### Values of change in volume per atom, density of states near the Fermi level and distance to the site's neighbours calculated for bismuth-doped crystals

Listed below are the change in volume per atom, density of states near the Fermi level and distance to the site's neighbours of 14 bismuth-doped crystals, as calculated with PBE+D3(BJ) using GPAW.

<table>
<tr><th>crystal</th><th>crystal structure</th><th>defect</th><th>change in volume (%)</th><th>DOS within 0.4 eV of the Fermi level (states/eV per atom)</th><th>mean distance to neighbours (Å)</th></tr>
<tr><td>TaW2MoS8</td><td>Pmm2</td><td>Bi-doped, cell of 24 atoms</td><td>5.792</td><td>0.19</td><td>2.645</td></tr>
<tr><td>VMoSe2S2</td><td>P3m1</td><td>Bi-doped, cell of 24 atoms</td><td>4.596</td><td>0.53</td><td>2.688</td></tr>
<tr><td>TaMoSeS3</td><td>P3m1</td><td>Bi-doped, cell of 24 atoms</td><td>4.334</td><td>0.22</td><td>2.674</td></tr>
<tr><td>NbMoSe2S2</td><td>P-6m2</td><td>Bi-doped, cell of 24 atoms</td><td>4.334</td><td>0.31</td><td>2.780</td></tr>
<tr><td>ScNbSe2S2</td><td>P3m1</td><td>Bi-doped, cell of 24 atoms</td><td>3.714</td><td>0.47</td><td>2.693</td></tr>
<tr><td>Sn2TeS3</td><td>P3m1</td><td>Bi-doped, cell of 24 atoms</td><td>2.173</td><td>0.29</td><td>3.031</td></tr>
<tr><td>ZrPdWS6</td><td>Cm</td><td>Bi-doped, cell of 27 atoms</td><td>1.595</td><td>0.24</td><td>2.952</td></tr>
<tr><td>TaSnSe4</td><td>P2/m</td><td>Bi-doped, cell of 24 atoms</td><td>1.140</td><td>0.33</td><td>2.862</td></tr>
<tr><td>TaMoSe2S2</td><td>P3m1</td><td>Bi-doped, cell of 24 atoms</td><td>1.057</td><td>0.49</td><td>2.901</td></tr>
<tr><td>HfTeSe</td><td>P3m1</td><td>Bi-doped, cell of 27 atoms</td><td>0.749</td><td>0.30</td><td>2.930</td></tr>
<tr><td>VWTe2S2</td><td>P3m1</td><td>Bi-doped, cell of 24 atoms</td><td>0.528</td><td>0.37</td><td>2.928</td></tr>
<tr><td>TaSe2</td><td>P6_3/mmc</td><td>Bi-doped, cell of 24 atoms</td><td>0.435</td><td>0.63</td><td>3.062</td></tr>
<tr><td>TaNbSe3S</td><td>P3m1</td><td>Bi-doped, cell of 36 atoms</td><td>0.316</td><td>0.63</td><td>3.037</td></tr>
<tr><td>GaCuSb2Te5</td><td>P3m1</td><td>Bi-doped, cell of 36 atoms</td><td>0.106</td><td>0.38</td><td>3.016</td></tr>
</table>

The changes in volume per atom and distances to the site's neighbours in the table are broadly anticorrelated: crystals with a larger change in volume per atom mostly show a smaller distance to the site's neighbours. Counter to this tendency, the distance to the site's neighbours of Bi-doped Sn2TeS3 (3.031 Å) is larger than that of Bi-doped VWTe2S2 (2.928 Å), even though the change in volume per atom of Bi-doped Sn2TeS3 is larger (2.173 % vs 0.528 %). Bi-doped ZrPdWS6 and Bi-doped TaMoSe2S2 constitute a further exception. The change in volume per atom of Bi-doped ZrPdWS6 (1.595 %) is larger than that of Bi-doped TaMoSe2S2 (1.057 %), but its distance to the site's neighbours (2.952 Å) is larger than that of Bi-doped TaMoSe2S2 (2.901 Å).